### Films that contain aluminium: surface energy, work function and mean nearest-neighbour distance

The table below lists the surface energy, work function and mean nearest-neighbour distance of 15 films that contain aluminium, calculated with PBEsol in VASP.

| crystal | crystal structure | film | surface energy (J/m²) | work function (eV) | mean nearest-neighbour distance (Å) |
|---|---|---|---|---|---|
| AlRu(110) | CsCl type | 6.3 Å | 2.530 | 4.80 | 2.56 |
| NbAlCo2(110) | P4/mmm | 3.9 Å | 2.329 | 4.22 | 2.45 |
| Al4Ni3Pt(110) | P4/mmm | 10.2 Å | 1.637 | 4.87 | 2.46 |
| AlPt(001) | P2_13 | 7.3 Å | 1.633 | 4.61 | 2.52 |
| AlCuRu(110) | half-Heusler | 6.0 Å | 1.591 | 4.51 | 2.41 |
| MgAl2Cu(001) | Cmcm | 7.1 Å | 1.581 | 4.03 | 2.50 |
| Al2NiCu(110) | P4/mmm | 6.1 Å | 1.512 | 4.79 | 2.46 |
| LuYMgAl(110) | F-43m | 10.2 Å | 1.219 | 3.90 | 3.08 |
| Al2PN(11-20) | R-3m | 4.7 Å | 1.208 | 4.82 | 2.08 |
| ZnAlPd(110) | half-Heusler | 6.2 Å | 1.180 | 4.29 | 2.48 |
| LiAl3(111) | Cu3Au type | 11.6 Å | 0.900 | 4.05 | 2.80 |
| AlGa2As2N(100) | I-4m2 | 5.6 Å | 0.787 | 4.74 | 2.19 |
| SrAl2Si2(10-11) | P-3m1 | 6.5 Å | 0.675 | 3.59 | 2.58 |
| GaAlSb2(010) | Cm | 8.3 Å | 0.569 | 4.55 | 2.71 |
| AlSnBrN2(100) | I-4m2 | 3.7 Å | 0.370 | 5.03 | 1.95 |

The surface energy does not appear to follow the work function in any clear way across this table. A similar work function does not guarantee a similar surface energy. For AlRu(110) and Al2PN(11-20) the work function is 4.80 eV and 4.82 eV, but the surface energy is 2.530 J/m² and 1.208 J/m².

Splitting the table into the 3 crystals that contain nitrogen and those that do not, we find mean values of the surface energy of 0.788 J/m² and 1.446 J/m² respectively. In the table, AlRu(110) has the highest surface energy and AlSnBrN2(100) the lowest, with values of 2.530 J/m² and 0.370 J/m² respectively.